## Table of Fermi velocities for crystals that contain aluminium

The Fermi velocities of 8 crystals that contain aluminium follow. They were calculated with VASP 6.6.1, using SCAN. The atomic positions and cells were relaxed with PBEsol before this step. Mean atomic mass comes from the chemical formula alone, not from the calculations.

| crystal | structure | mean atomic mass (u) | mean Fermi velocity (×10⁵ m/s) |
|---|---|---|---|
| AlGaSbN | Pmm2 | 58.1 | 7.83 |
| AlAu2Sn | P-6m2 | 134.9 | 11.66 |
| Sc2ZnAl | P4/mmm | 45.6 | 3.71 |
| AlAg2Sn | P-6m2 | 90.4 | 11.60 |
| Al2InPt | P-3m1 | 91.0 | 9.66 |
| ZnAl2Pt | P-3m1 | 78.6 | 8.69 |
| Al2CoIr | Heusler | 76.3 | 3.38 |
| AlFeCo2 | Heusler | 50.2 | 7.68 |

The Fermi velocity and the mean atomic mass tend to rise together. A higher Fermi velocity usually comes with a higher mean atomic mass. Compare AlFeCo2 and Al2CoIr. The Fermi velocity of AlFeCo2 is higher: 7.68 ×10⁵ m/s against 3.38 ×10⁵ m/s. But its mean atomic mass is lower: 50.2 u against 76.3 u. The Fermi velocity is highest for AlAu2Sn, 11.66 ×10⁵ m/s, and lowest for Al2CoIr, 3.38 ×10⁵ m/s.